Runs with PBE+U in VASP give the maximum atomic spin moment, band gap on the k-point mesh and volume per atom of 12 crystals of four elements shown below. Gaps under 0.1 eV are given as zero. The calculations do not produce the mean atomic mass. The formula determines it.

```
crystal,structure,max. spin moment of an atom (μB),mean atomic mass (u),gap on the k-point mesh (eV),volume per atom (Å³)
EuAl6InCu5,Imm2,6.69,57.42,0.00,16.0
Gd2Ga6AuSi4,R-3m,6.93,80.17,0.00,20.6
MgV2Co2O8,C2/m,2.71,28.62,2.16,11.4
Li4MnTeO6,C2,4.59,25.52,1.66,10.1
K2Ni2Bi2O7,P-3m1,2.05,55.81,2.00,19.3
Mn6CrBiO12,Cm,4.00,39.13,0.00,11.0
Rb4Fe2NiO6,C2/m,3.00,46.79,1.81,19.3
LiMnMo2O8,C2/c,3.87,31.81,0.71,11.3
La3FeSnO8,Cmcm,4.18,55.33,1.68,15.4
CrCoCuF6,P4_2nm,3.12,32.05,0.34,12.4
CoAgBiO4,R-3,2.64,62.83,0.00,16.4
LiVNiF6,P4_2nm,1.89,25.62,2.60,11.4
```

The volume per atom is largest for Gd2Ga6AuSi4, at 20.6 Å³, and smallest for Li4MnTeO6, at 10.1 Å³. Across the table, volumes per atom and mean atomic masses mostly rise together. Compare MgV2Co2O8 with Mn6CrBiO12: the volume per atom of MgV2Co2O8 is larger at 11.4 Å³ (against 11.0 Å³), but its mean atomic mass of 28.62 u is lower than the 39.13 u of Mn6CrBiO12. The 3 crystals that contain manganese have a mean volume per atom of 10.8 Å³, the rest 15.8 Å³.